# Crystals of space group I4/mmm: mean nearest-neighbour distance and formation energy

For 15 crystals of space group I4/mmm, the table gives mean nearest-neighbour distance and formation energy. The values come from r2SCAN calculations run in the unnamed code. Unlike the other columns, the mean atomic mass needs no calculation beyond the formula.

```
crystal       mean atomic mass (u)  mean nearest-neighbour distance (Å)  formation energy (eV/atom)
Li2Nb2PbO7                    43.2                               2.0357                      −2.526
Nb4CN2                        58.8                               2.1505                      −0.977
HfNb2CN2                      67.4                               2.1991                      −1.167
ZrHf2C3                       80.7                               2.3179                      −1.113
HfCu2Si2                      72.4                               2.4088                      −0.395
LiAu2P2                       92.6                               2.5205                      −0.116
Gd2BiO2                      111.1                               2.5248                      −2.859
Rh8Mo                        102.1                               2.6591                      −0.137
Nb8Cr                         88.4                               2.7698                       0.068
Nb7V                          87.7                               2.8149                       0.027
Ti6Ta5NbAl12                  67.0                               2.8163                      −0.373
Ta8Au                        182.7                               2.8376                      −0.057
LiAu2Sb2                     128.9                               2.9274                      −0.080
Zr2Sb                        101.4                               2.9330                      −0.754
La3Te2S                      117.3                               2.9998                      −1.988
```

As a rule, the entries with a larger mean nearest-neighbour distance are also those with a higher mean atomic mass. The trend does not hold for Ti6Ta5NbAl12 and LiAu2P2. Although the mean nearest-neighbour distance of Ti6Ta5NbAl12 is larger (2.8163 Å versus 2.5205 Å), its mean atomic mass is lower (67.0 u versus 92.6 u).

Ti6Ta5NbAl12 and Ta8Au match closely in mean nearest-neighbour distance (2.8163 Å, 2.8376 Å) and still differ clearly in mean atomic mass (67.0 u, 182.7 u). The largest mean nearest-neighbour distance in the table belongs to La3Te2S, at 2.9998 Å, and the smallest to Li2Nb2PbO7, at 2.0357 Å.